Using G0W0@PBE in VASP 6.6.1, we calculated the minimum direct gaps of 8 crystals that contain caesium, which the table below summarizes. The calculations start from structures previously relaxed with PBE. The column of mean atomic mass is determined by the formula, not by the calculations.

```
crystal          structure  minimum direct gap (eV)  mean atomic mass (u)
Cs2TiF6              P-3m1                     8.83                    48
CsNaCl2               R-3m                     7.17                    57
CsLiCrO4             F-43m                     5.91                    37
Cs5RbI6               P2/m                     5.69                   126
CsAgF2              P4/mmm                     3.88                    70
Cs2Se             P6_3/mmc                     3.19                   115
CsPbI3    cubic perovskite                     2.25                   144
CsBiO2                R-3m                     2.10                    93
```

The minimum direct gap is largest for Cs2TiF6 (8.83 eV) and smallest for CsBiO2 (2.10 eV). Where the minimum direct gap is larger, the mean atomic mass is usually lower. Compared with CsBiO2, Cs5RbI6 has a larger minimum direct gap (5.69 eV against 2.10 eV) but a higher mean atomic mass (126 u against 93 u), contrary to the trend.